Crystals of space group Cmmm and their calculated lattice parameter a, band gap and lattice parameter b

For 6 crystals of space group Cmmm, the lattice parameter a, band gap and lattice parameter b were calculated with PBE+U, using GPAW 26.7.0. The results are given in the table below.

```
crystal  a (Å)  band gap (eV)  b (Å)
Ti2GeO    5.59           0.00   7.38
CdCoF4    7.06           2.09   7.09
ZnCdF4    7.05           2.96   7.11
MnSnO4    6.52           0.00   6.62
MgCdF4    7.04           4.11   7.07
MnPbO4    6.70           0.00   6.81
```

The band gap broadly follows the lattice parameter a: where the lattice parameter a is larger, the band gap is mostly larger too. One exception concerns CdCoF4 and MgCdF4. The lattice parameter a is larger for CdCoF4 (7.06 Å) than for MgCdF4 (7.04 Å), while the band gap of CdCoF4, at 2.09 eV, is smaller than that of MgCdF4, at 4.11 eV. The lattice parameter a is largest for CdCoF4, at 7.06 Å, and smallest for Ti2GeO, at 5.59 Å.